Below are 17 point defects in crystals that contain nitrogen. For each, density of states near the Fermi level, substitution energy, distance to the site's neighbours and change in volume per atom were calculated with PBEsol, using VASP.

| crystal | crystal structure | defect | DOS within 0.4 eV of the Fermi level (states/eV per atom) | substitution energy (eV) | mean distance to neighbours (Å) | change in volume (%) |
|---|---|---|---|---|---|---|
| Nb2Cr2CN | P4mm | W-doped, cell of 24 atoms | 0.44 | 1.03 | 2.1603 | -0.71 |
| HfMoN2 | P-6m2 | Nb-doped, cell of 36 atoms | 0.30 | 0.64 | 2.2732 | -0.50 |
| ZrHfTiN3 | P3m1 | Mo-doped, +3% biaxial strain in the (0001) plane, cell of 24 atoms | 0.36 | 2.67 | 2.2466 | -0.26 |
| TiNbCN | P4/mmm | Ta-doped, cell of 32 atoms | 0.38 | -0.11 | 2.1612 | 0.02 |
| HfTaNb2N4 | P3m1 | O-doped, cell of 32 atoms | 0.25 | -0.86 | 2.2405 | 0.17 |
| Ti2TaWN4 | P3m1 | O-doped, cell of 32 atoms | 0.39 | -0.58 | 2.1963 | 0.18 |
| TaWN2 | Pmm2 | C-doped, cell of 32 atoms | 0.36 | 0.34 | 2.1983 | 0.19 |
| TaMoN | P4/nmm | O-doped, cell of 24 atoms | 0.29 | -0.65 | 2.2493 | 0.22 |
| NbN | WC type | C-doped, cell of 36 atoms | 0.19 | 1.95 | 2.2164 | 0.23 |
| WN | WC type | Nb-doped, cell of 36 atoms | 0.49 | -2.35 | 2.1990 | 0.24 |
| Zr3HfN4 | Pm-3m | C-doped, cell of 32 atoms | 0.31 | 1.74 | 2.2629 | 0.50 |
| TiTaCN | R3m | B-doped, cell of 28 atoms | 0.32 | 0.57 | 2.1786 | 0.61 |
| HfNb2CN2 | P-3m1 | B-doped, cell of 24 atoms | 0.35 | 0.11 | 2.2163 | 0.78 |
| TiVCN | R3m | Hf-doped, cell of 28 atoms | 0.42 | 0.31 | 2.1677 | 1.96 |
| TiN | rock salt | In-doped, cell of 32 atoms | 0.37 | 6.10 | 2.1881 | 2.44 |
| YSc2N3 | P-3m1 | Se-doped, cell of 24 atoms | 0.09 | 2.10 | 2.4791 | 5.31 |
| AlGa2AsN2 | P3m1 | Si-doped, cell of 24 atoms | 0.12 | 1.77 | 2.2665 | 5.78 |

Crystals with a higher density of states near the Fermi level mostly have a smaller distance to the site's neighbours. Nb-doped WN does not follow this. Its density of states near the Fermi level is higher than that of Ta-doped TiNbCN, 0.49 states/eV per atom against 0.38 states/eV per atom. Yet its distance to the site's neighbours is larger: 2.1990 Å against 2.1612 Å. Of the crystals in the table, 3 contain tungsten. Mean density of states near the Fermi level of this group: 0.41 states/eV per atom. Mean density of states near the Fermi level of the others: 0.30 states/eV per atom. The defects are neutral. Their energies are for atoms exchanged with the pure elements.